Table of density and Fermi velocity for crystals of three elements

We use VASP to calculate, with optB88-vdW, the density and Fermi velocity of 18 crystals of three elements. The table collects the results.

| crystal | structure | density (g/cm³) | mean Fermi velocity (×10⁵ m/s) |
|---|---|---|---|
| AgS2N | Imm2 | 4.18 | 4.5 |
| Ti2SiGe | Pmmm | 5.21 | 3.4 |
| ScGaAs2 | R-3m | 5.35 | 4.7 |
| SnSbBr | P3m1 | 5.42 | 3.7 |
| Ga2TeS | P4/mmm | 5.49 | 8.6 |
| Sn2NCl | R-3m | 5.69 | 5.1 |
| InCuTe2 | R3m | 5.80 | 3.8 |
| Al2CuAg | P3m1 | 5.99 | 8.9 |
| Al2CuRh | P3m1 | 6.34 | 5.5 |
| Hg2PCl | P3m1 | 6.63 | 3.6 |
| MnAlMo | I4mm | 7.27 | 3.3 |
| AlNiCu2 | P2/m | 7.28 | 5.5 |
| NbCrN2 | P-6m2 | 7.33 | 2.1 |
| HfAlPd | half-Heusler | 8.71 | 1.5 |
| AlGaRu2 | Heusler | 9.06 | 4.9 |
| InCuPd2 | P3m1 | 9.92 | 5.6 |
| Hf2PC | R-3m | 10.94 | 6.8 |
| TaNbRu2 | P4/mmm | 12.26 | 3.8 |

We see no clear link between the Fermi velocity and the density here.